# Calculated band gaps of crystals that contain chlorine

Using VASP 6.6.1 at the r2SCAN+D3(BJ) level, the band gaps were worked out for 16 crystals that contain chlorine, as the table shows. Before these calculations, the crystal structures had been relaxed with r2SCAN. The mean atomic mass in the table was not a result of the calculations. It followed directly from the chemical formula.

| crystal | structure | mean atomic mass (u) | band gap (eV) |
|---|---|---|---|
| Cd2Ge2N3Cl3 | R3 | 51.85 | 1.4 |
| CsSrCl3 | cubic perovskite | 65.38 | 5.7 |
| CsTlICl | P4mm | 124.91 | 3.1 |
| CuCl | zinc blende | 49.50 | 1.0 |
| Cs2InAgCl2F4 | I4/mmm | 63.54 | 2.6 |
| Cs3Sr2PbCl9 | P-3m1 | 73.35 | 5.0 |
| CaCl2 | Pnnm | 36.99 | 6.1 |
| Li2HCl | R-3m | 12.58 | 4.7 |
| CsPbCl3 | cubic perovskite | 89.29 | 2.5 |
| Cs2Pb2Br5Cl | I4/mmm | 111.52 | 2.1 |
| Cs2Pb2Br3Cl3 | Fmmm | 102.63 | 2.1 |
| Na3BrCl2 | I4/mmm | 36.63 | 5.5 |
| Hg2Ge2N3Cl3 | R3 | 69.48 | 0.6 |
| MgCdAsCl | P3m1 | 61.77 | 0.0 |
| Cs2InAgCl6 | Fm-3m | 70.12 | 1.6 |
| NaAsNCl | R3m | 36.84 | 1.3 |

There was no obvious pattern connecting the mean atomic mass to the band gap in this set. The largest band gap belonged to CaCl2 (6.1 eV), the smallest to MgCdAsCl (0.0 eV).